**Computed maximum atomic spin moment and maximum atomic orbital moment for crystals that contain oxygen**

For 17 crystals that contain oxygen, the maximum atomic spin moment and maximum atomic orbital moment have been calculated with PBEsol+SOC, using VASP 6.6.1. The results are collected in the table below. Structural relaxation had been carried out in advance with PBEsol, and the resulting geometries were used as given.

```
crystal,max. spin moment of an atom (μB),max. orbital moment of an atom (μB)
NdCuO3 (cubic perovskite),2.792,2.573
CaRh2O6 (P-31m),0.473,0.012
SmAuO3 (cubic perovskite),5.305,1.969
GdYCuO4 (Cmcm),6.727,0.018
GdInO3 (P-3m1),6.729,0.015
La2MnNiO6 (R-3),2.853,0.124
Ca2Eu2As2O (I4/mmm),6.563,0.278
ErWO4 (Cmmm),2.498,3.011
Eu4As2O (I4/mmm),6.607,0.301
SrCrO2 (P4/mmm),2.641,0.042
CrSbO3 (R3c),2.629,0.034
VZnO3 (Cmcm),0.994,0.024
Mg2CuHg3O6 (C2/m),0.594,0.070
CrBiO3 (R3c),2.614,0.044
MoO2 (P4_2/mnm),1.629,0.064
SrMnSeO6 (P312),2.612,0.020
MgVO2 (C2/m),2.160,0.026
```

The maximum atomic orbital moment ranges from 0.012 μB for CaRh2O6 to 3.011 μB for ErWO4. The data do not show any evident connection between the maximum atomic spin moment and the maximum atomic orbital moment.